# Density of states near the Fermi level and maximum atomic spin moment of point defects in crystals that contain titanium

The values below are calculated, not measured. They give the density of states near the Fermi level and maximum atomic spin moment of 13 point defects in crystals that contain titanium, from r2SCAN runs in the unnamed code.

| crystal | crystal structure | defect | DOS within 0.4 eV of the Fermi level (states/eV per atom) | max. spin moment of an atom (μB) |
|---|---|---|---|---|
| TiTaO4 | I4_1md | Mn-doped, cell of 36 atoms | 0.201 | 4.0 |
| TiAl6W | P4/mmm | Fe-doped, cell of 32 atoms | 0.228 | 2.3 |
| Ti2NbVO8 | Cmm2 | O vacancy (site 2 of 4), cell of 23 atoms | 0.278 | 1.7 |
| TiTa2O6 | C2/m | 8.33% N | 0.288 | 0.8 |
| HfTi2CN2 | Imm2 | Fe-doped, cell of 30 atoms | 0.323 | 3.3 |
| TiVSi4 | Amm2 | Mn-doped, cell of 36 atoms | 0.395 | 2.6 |
| TiAlCo2 | Heusler | Cd-doped, cell of 32 atoms | 0.404 | 0.8 |
| TiAlCu2 | Heusler | V-doped, cell of 32 atoms | 0.434 | 2.1 |
| TiNbCN | P-6m2 | 16.7% Mn | 0.456 | 3.1 |
| TiAu2 | I4/mmm | Ta-doped, cell of 27 atoms | 0.498 | 0.6 |
| TiAg | P4/nmm | Mn-doped, cell of 32 atoms | 0.535 | 3.9 |
| Ti2Rh | I4/mmm | Mn-doped, cell of 27 atoms | 0.600 | 3.7 |
| TiCo | CsCl type | Fe-doped, cell of 32 atoms | 0.601 | 1.4 |

In this table, the maximum atomic spin moment and the density of states near the Fermi level show no clear relation. The maximum atomic spin moment is largest for Mn-doped TiTaO4 (4.0 μB) and smallest for Ta-doped TiAu2 (0.6 μB).